**Lattice parameter a, band gap and effective electron mass of crystals of space group P-3 that contain oxygen**

Below are lattice parameter a, band gap and effective electron mass of 10 crystals of space group P-3 that contain oxygen. The values come from PBEsol calculations run in VASP 6.6.1.

```
crystal        a (Å)  band gap (eV)  electron mass (mₑ)
Mg4Ta2O9        5.18           0.47                2.24
Rb2Sn2Pb2O7     6.12           2.72                0.83
CsSbP2O8        4.85           3.17                1.04
Li14P2N6O3      5.64           3.77                0.65
BaGa2Si2O8      5.34           4.22                0.45
Sr3Si6N2O12     7.39           4.49                0.46
BaSc2Si2O8      5.50           4.54                0.54
Ba3Si6N2O12     7.51           4.65                0.47
BaSr2Si6N2O12   7.46           4.65                0.46
BaLi2MgP2O8     5.04           5.85                0.48
```

A larger band gap generally goes with a smaller effective electron mass, though not in every case. The tendency does not hold for BaLi2MgP2O8 and BaGa2Si2O8. Despite a larger band gap (5.85 eV against 4.22 eV), BaLi2MgP2O8 has a larger effective electron mass, 0.48 mₑ against 0.45 mₑ. Of all entries, Mg4Ta2O9 shows the largest effective electron mass (2.24 mₑ) and BaGa2Si2O8 the smallest (0.45 mₑ). For the 5 crystals that contain silicon, the mean effective electron mass comes to 0.48 mₑ. The other crystals give 1.05 mₑ.